# Tabulated substitution energy, density of states near the Fermi level, change in volume per atom and distance to the site's neighbours of tellurium-doped crystals

Calculations with PBEsol in the unnamed plane-wave code provided the substitution energy, density of states near the Fermi level, change in volume per atom and distance to the site's neighbours of 7 tellurium-doped crystals, which are listed in the table below.

| crystal | crystal structure | defect | substitution energy (eV) | DOS within 0.4 eV of the Fermi level (states/eV per atom) | change in volume (%) | mean distance to neighbours (Å) |
|---|---|---|---|---|---|---|
| Cu3AsSe4 | I-42m | Te-doped, cell of 32 atoms | 0.35 | 0.40 | 1.4 | 2.54 |
| Cu3SbSe4 | Pmn2_1 | Te-doped, cell of 32 atoms | 0.37 | 0.44 | 1.4 | 2.59 |
| CdSe | rock salt | Te-doped, cell of 54 atoms | 0.59 | 0.28 | 0.8 | 2.92 |
| In2Ni3Se2 | R-3m | Te-doped, cell of 28 atoms | 0.74 | 0.51 | 1.4 | 2.42 |
| Nb3Se4 | P6_3/m | Te-doped, cell of 42 atoms | 1.32 | 0.42 | 1.4 | 2.77 |
| La2SeS | P4/mmm | Te-doped, cell of 32 atoms | 1.38 | 0.57 | 1.9 | 3.14 |
| FeP | Pnma | Te-doped, +4.5% biaxial strain in the (001) plane, cell of 32 atoms | 1.97 | 0.58 | 1.3 | 2.46 |

Among these crystals, Te-doped FeP has the highest substitution energy, at 1.97 eV, and Te-doped Cu3AsSe4 the lowest, at 0.35 eV. The table shows a tendency for the density of states near the Fermi level to be higher in crystals whose substitution energy is higher. The trend does not hold for Te-doped CdSe and Te-doped Cu3AsSe4. Although the substitution energy of Te-doped CdSe is higher, at 0.59 eV compared with 0.35 eV, its density of states near the Fermi level is lower: 0.28 states/eV per atom against 0.40 states/eV per atom. Only neutral defects are considered, and their energies assume atoms exchanged with the pure elements.